**The volume per atom and Poisson's ratio of crystals of space group Fm-3m**

This table holds calculated volume per atom and Poisson's ratio for 18 crystals of space group Fm-3m. The method was LDA, run in VASP.

| crystal | volume per atom (Å³) | Poisson's ratio |
|---|---|---|
| AlRu3 | 13.3 | 0.4398 |
| AlCu3 | 11.6 | 0.3870 |
| KW3 | 16.8 | 0.3632 |
| Li3Mg | 18.9 | 0.3482 |
| Tl2TeCl6 | 25.7 | 0.3390 |
| Li3Zn | 14.8 | 0.3382 |
| Li3Cd | 16.5 | 0.3348 |
| LiHf2BiO6 | 13.1 | 0.3030 |
| Cs2NaFeF6 | 15.2 | 0.2875 |
| Na3Sb | 24.5 | 0.2850 |
| Cs2TeCl6 | 28.5 | 0.2846 |
| BaSrZr2O6 | 14.1 | 0.2556 |
| BaSrHf2O6 | 13.7 | 0.2490 |
| Ba2TiSnO6 | 13.0 | 0.2455 |
| Ba6GeSnO2 | 29.6 | 0.2446 |
| BaSrTi2O6 | 11.9 | 0.2385 |
| Sc6In2CN | 17.2 | 0.1890 |
| Li3Sb | 16.5 | 0.1818 |

Sorting by the Poisson's ratio does not sort the volume per atom in any clear way. The mean Poisson's ratio is 0.2466 for the 5 crystals that contain barium. It is 0.3139 for the remaining ones. Expect slightly high densities from LDA. It usually gives volumes slightly smaller than measured.